Using the unnamed code with PBEsol, we calculated the defect formation energy and density of states near the Fermi level of 12 point defects in crystals that contain silicon. The table summarises these values.

<table>
<tr><th>crystal</th><th>crystal structure</th><th>defect</th><th>defect formation energy (eV)</th><th>DOS within 0.4 eV of the Fermi level (states/eV per atom)</th></tr>
<tr><td>CoNi2Si6</td><td>Immm</td><td>C interstitial, cell of 37 atoms</td><td>4.016</td><td>0.207</td></tr>
<tr><td>Pt2SiGe</td><td>Pmc2_1</td><td>Ge interstitial, cell of 33 atoms</td><td>3.899</td><td>0.282</td></tr>
<tr><td>NiPd2PtSi4</td><td>Pm</td><td>Pt vacancy (site 1 of 2), cell of 31 atoms</td><td>2.463</td><td>0.296</td></tr>
<tr><td>TiSiGe</td><td>P2/c</td><td>Si vacancy, cell of 23 atoms</td><td>2.411</td><td>0.526</td></tr>
<tr><td>Ti8Si5Ge3</td><td>P2/m</td><td>Si vacancy (site 4 of 4), cell of 31 atoms</td><td>2.353</td><td>0.659</td></tr>
<tr><td>Ti8Si7Ge</td><td>Pmmm</td><td>Si vacancy (site 1 of 5), cell of 31 atoms</td><td>2.323</td><td>0.671</td></tr>
<tr><td>Ta5Si3</td><td>P6_3/mcm</td><td>Si vacancy, cell of 31 atoms</td><td>2.294</td><td>0.635</td></tr>
<tr><td>CoIrSiGe</td><td>P2_1</td><td>Si vacancy, cell of 31 atoms</td><td>1.825</td><td>0.580</td></tr>
<tr><td>BaPtSi3</td><td>I4mm</td><td>Si vacancy (5-fold site), cell of 24 atoms</td><td>1.568</td><td>0.332</td></tr>
<tr><td>NiPdSi2</td><td>Pmn2_1</td><td>Si vacancy (site 2 of 2), cell of 31 atoms</td><td>1.223</td><td>0.274</td></tr>
<tr><td>CaAl8Au4Si</td><td>P4mm</td><td>Au-on-Al antisite (site 1 of 4), cell of 28 atoms</td><td>-0.225</td><td>0.287</td></tr>
<tr><td>Zr2Ti2Si3Ge</td><td>Pm</td><td>O interstitial, cell of 33 atoms</td><td>-2.019</td><td>0.425</td></tr>
</table>

The density of states near the Fermi level ranges from 0.207 states/eV per atom for the C interstitial in CoNi2Si6 up to 0.671 states/eV per atom for the Si vacancy in Ti8Si7Ge. In this table, the density of states near the Fermi level and the defect formation energy show no clear relation to each other. Although the Ge interstitial in Pt2SiGe and the Au-on-Al antisite in CaAl8Au4Si share nearly the same density of states near the Fermi level, 0.282 states/eV per atom and 0.287 states/eV per atom, they differ clearly in defect formation energy, which is 3.899 eV for the Ge interstitial in Pt2SiGe and -0.225 eV for the Au-on-Al antisite in CaAl8Au4Si.

All defects considered here are neutral. Their energies are given for atoms exchanged with the pure elements.